Films with (110) faces, work function and density of states near the Fermi level

This entry collects 11 films with (110) faces. For each one I list the work function and density of states near the Fermi level, calculated in PySCF at the PBEsol level. All geometries come from an earlier relaxation with PBE.

```
crystal       crystal structure                    film  work function (eV)  DOS within 0.2 eV of the Fermi level (states/eV per atom)
TaNb(110)                     –  9 Å, Nb at the surface               4.886                                                        1.2
Ca(110)                     fcc                   9.8 Å               2.536                                                        1.3
RuMo(110)             CsCl type                   6.6 Å               4.957                                                        1.6
SmCd(110)             CsCl type                   5.5 Å               2.826                                                        3.0
LaSb2(110)                 Cmce                   6.7 Å               3.916                                                        0.4
LaPtGe(110)              I4_1md                   4.6 Å               3.089                                                        0.6
AlRu(110)             CsCl type                   6.4 Å               4.933                                                        1.0
Ta(110)                       –  9 Å, Ta at the surface               5.085                                                        1.3
TiTa(110)                     –  9 Å, Ti at the surface               3.896                                                        1.7
TaAlRu2(110)             P4/mmm                   6.6 Å               4.926                                                        0.8
TaMo(110)                     –  9 Å, Mo at the surface               4.665                                                        1.0
```

The density of states near the Fermi level of SmCd(110), 3.0 states/eV per atom, is the highest density of states near the Fermi level here, while that of LaSb2(110), 0.4 states/eV per atom, is the lowest density of states near the Fermi level. In these crystals the density of states near the Fermi level and the work function look unrelated.